Maximum zone-centre phonon frequency without LO shift and Fermi velocity across crystals with the rock-salt structure that contain silicon

Here are 6 crystals with the rock-salt structure that contain silicon, each with its maximum zone-centre phonon frequency without LO shift and Fermi velocity as calculated with PBEsol in VASP.

```
crystal,"max. phonon at Γ, no LO shift (cm⁻¹)",mean Fermi velocity (×10⁵ m/s)
SiPb,193,13.5
SiSn,202,12.9
SiGe,209,13.9
InSi,215,12.5
HfSi,351,4.4
TaSi,371,6.6
```

On the whole, the Fermi velocity drops as the maximum zone-centre phonon frequency without LO shift rises, though not in every case. SiGe and SiPb run the other way. The maximum zone-centre phonon frequency without LO shift of SiGe, at 209 cm⁻¹, is higher than the 193 cm⁻¹ of SiPb, yet the Fermi velocity of SiGe is higher, at 13.9 ×10⁵ m/s against 13.5 ×10⁵ m/s. SiGe has the highest Fermi velocity in the table, at 13.9 ×10⁵ m/s. HfSi has the lowest Fermi velocity, at 4.4 ×10⁵ m/s.